Phosphorus-doped crystals and their calculated distance to the site's neighbours and change in volume per atom

The table lists the distance to the site's neighbours and change in volume per atom of 13 phosphorus-doped crystals, calculated with SevenNet-l3i5 in SevenNet 0.13.0.

\begin{tabular}{lrrrr}
\hline
crystal & crystal structure & defect & mean distance to neighbours (Å) & change in volume (\%) \\
\hline
AlAgTe2 & I-42d & P-doped, cell of 32 atoms & 2.41 & -2.3 \\
GeO2 & Pbcn & P-doped, cell of 24 atoms & 1.78 & -2.0 \\
SiGe & P-3m1 & P-doped, cell of 48 atoms & 2.36 & -0.5 \\
Si9Ge & Cm & P-doped, cell of 30 atoms & 2.40 & -0.1 \\
ZrSiS & Cmme & P-doped, +1.6\% biaxial strain in the (110) plane, cell of 24 atoms & 2.68 & 0.2 \\
LiGaS2 & P-3m1 & P-doped, cell of 36 atoms & 2.55 & 0.4 \\
GeNi2O4 & spinel & P-doped, cell of 56 atoms & 2.18 & 2.0 \\
TaNbC2 & P-6m2 & P-doped, cell of 32 atoms & 2.40 & 2.9 \\
ZnO & P4\_2/mnm & P-doped, cell of 32 atoms & 2.26 & 3.0 \\
Sr3V2O8 & R-3m & P-doped, cell of 52 atoms & 2.15 & 3.3 \\
LiMgVO4 & Cmcm & P-doped, cell of 28 atoms & 2.06 & 4.4 \\
Sr2Sc2As2C & P-6m2 & P-doped, cell of 28 atoms & 2.63 & 5.2 \\
Ag2O & Pn-3m & P-doped, cell of 24 atoms & 2.34 & 5.3 \\
\hline
\end{tabular}

The distance to the site's neighbours and the change in volume per atom of these crystals do not appear to be related in any systematic way. Although their distance to the site's neighbours is almost equal, at 2.36 Å for P-doped SiGe and 2.34 Å for P-doped Ag2O, the two differ markedly in change in volume per atom: -0.5 % against 5.3 %. Among the crystals listed, P-doped ZrSiS has the largest distance to the site's neighbours (2.68 Å) and P-doped GeO2 the smallest (1.78 Å).